Listed below are 9 crystals that contain aluminium with their elastic constant C13, Young's modulus, elastic constant C44 and elastic constant C33, as computed with PET-OMat-S in UPET.

| crystal | structure | C13 (GPa) | Young's modulus (GPa) | C44 (GPa) | C33 (GPa) |
|---|---|---|---|---|---|
| TiNb3Al4Ru8 | R-3m | 149.7 | 272.7 | 106.93 | 357.67 |
| TiNbAl2Co4 | P4/mmm | 108.7 | 270.5 | 109.95 | 319.61 |
| LuScAl2O6 | P-3m1 | 143.0 | 245.1 | 133.09 | 281.72 |
| Al2Ni2PtRu | P4mm | 178.0 | 174.8 | 128.63 | 196.13 |
| Al2CoCu | I4/mmm | 122.1 | 173.2 | 108.62 | 179.71 |
| MnZnAlCu | P4mm | 103.0 | 146.1 | 93.33 | 133.04 |
| Sc2Al2Sn | P4/mbm | 35.0 | 67.0 | 56.66 | 124.26 |
| LiAlS2 | R-3m | 20.9 | 108.3 | 29.28 | 115.15 |
| MgAl4 | R-3m | 49.5 | 69.8 | 31.02 | 104.53 |

The highest and lowest values of the Young's modulus are those of TiNb3Al4Ru8 (272.7 GPa) and Sc2Al2Sn (67.0 GPa). The Young's modulus and the elastic constant C33 tend to increase together across the table. Although LiAlS2 has a higher Young's modulus than Sc2Al2Sn (108.3 GPa and 67.0 GPa), its elastic constant C33 of 115.15 GPa is lower than the 124.26 GPa of Sc2Al2Sn.